I used Quantum ESPRESSO 7.5 with PBE to calculate the maximum shift of a host atom, defect formation energy and outward shift of the neighbours for 13 point defects in crystals that contain strontium. The table gives the values I obtained.

| crystal | crystal structure | defect | max. shift of a host atom (Å) | defect formation energy (eV) | mean outward shift of neighbours (Å) |
|---|---|---|---|---|---|
| Sr2PdO3 | Immm | O vacancy (next to 2 Pd), cell of 29 atoms | 0.290 | 2.5 | -0.3 |
| Sr2AgAuP2 | P-6m2 | P-on-Au antisite, cell of 24 atoms | 0.156 | 1.3 | 0.1 |
| Ba2SrTi3O9 | P4mm | O vacancy (site 5 of 6), cell of 29 atoms | 0.143 | 5.5 | 0.1 |
| SrCaC2O6 | Pmc2_1 | O vacancy (site 1 of 4), cell of 39 atoms | 0.773 | 4.7 | -0.4 |
| SrHfRu2Si2 | P4mm | Si-on-Ru antisite, cell of 24 atoms | 0.166 | 1.4 | 0.0 |
| BaSr2Ti3O9 | Cmmm | O vacancy (site 2 of 4), cell of 29 atoms | 0.116 | 5.2 | 0.1 |
| Sr3Ti2NbO9 | P4/mmm | Sr vacancy (site 2 of 2), cell of 29 atoms | 0.126 | 3.7 | 0.1 |
| SrLi2Nb2O7 | Cmcm | O vacancy (site 2 of 4), cell of 23 atoms | 0.593 | 5.5 | 0.1 |
| SrPd2As2 | I4/mmm | As vacancy, cell of 24 atoms | 0.494 | 1.4 | 0.4 |
| SrIn2P2 | P6_3/mmc | In-on-Sr antisite, cell of 30 atoms | 0.053 | 2.9 | -0.1 |
| SrPtSi | P2_13 | Sr vacancy, cell of 23 atoms | 0.140 | 3.1 | 0.0 |
| SrPd2Ge2 | I4/mmm | Pd vacancy, cell of 24 atoms | 0.124 | 1.5 | -0.1 |
| Sr3Mg2Zr3 | P-4m2 | Sr vacancy (14-fold site), cell of 31 atoms | 0.501 | 0.4 | 0.0 |

I found the largest maximum shift of a host atom for the O vacancy in SrCaC2O6, at 0.773 Å, while the smallest belongs to the In-on-Sr antisite in SrIn2P2, at 0.053 Å. I could not find any clear relation between the maximum shift of a host atom and the defect formation energy in this table.

The defect energies are for neutral defects, with atoms taken from or added to the pure elements.